For 14 crystals that contain cobalt, the table reports maximum atomic spin moments as obtained from calculations with LDA. These calculations were carried out in FLEUR. The atomic positions and cell shapes had been optimised with PBEsol in advance. Mean atomic masses are fixed by the composition. They do not depend on the calculations.

<table>
<tr><th>crystal</th><th>structure</th><th>mean atomic mass (u)</th><th>max. spin moment of an atom (μB)</th></tr>
<tr><td>CoSb2O6</td><td>P4_2/mnm</td><td>44.27</td><td>2.54</td></tr>
<tr><td>AlCo4</td><td>R-3m</td><td>52.54</td><td>1.57</td></tr>
<tr><td>Mn2CoNi</td><td>Pmmm</td><td>56.88</td><td>0.00</td></tr>
<tr><td>CoNi</td><td>Imma</td><td>58.81</td><td>1.62</td></tr>
<tr><td>Co2NiCu</td><td>R-3m</td><td>60.03</td><td>1.51</td></tr>
<tr><td>CoNiCu</td><td>Imm2</td><td>60.39</td><td>1.58</td></tr>
<tr><td>Co4Rh</td><td>Immm</td><td>67.73</td><td>1.64</td></tr>
<tr><td>Fe5Co4Pt</td><td>P4/mmm</td><td>71.00</td><td>2.69</td></tr>
<tr><td>Co3Ni3Sb2</td><td>P4mm</td><td>74.55</td><td>0.00</td></tr>
<tr><td>MnCoSb</td><td>half-Heusler</td><td>78.54</td><td>2.80</td></tr>
<tr><td>CoWGe</td><td>P-62m</td><td>105.13</td><td>0.00</td></tr>
<tr><td>CoNi2Pt2</td><td>Imm2</td><td>113.30</td><td>1.79</td></tr>
<tr><td>Co4PdPt2Ir</td><td>P2/c</td><td>115.57</td><td>1.81</td></tr>
<tr><td>CoPt</td><td>R-3m</td><td>127.01</td><td>1.82</td></tr>
</table>

The maximum atomic spin moment varies without a clear dependence on the mean atomic mass.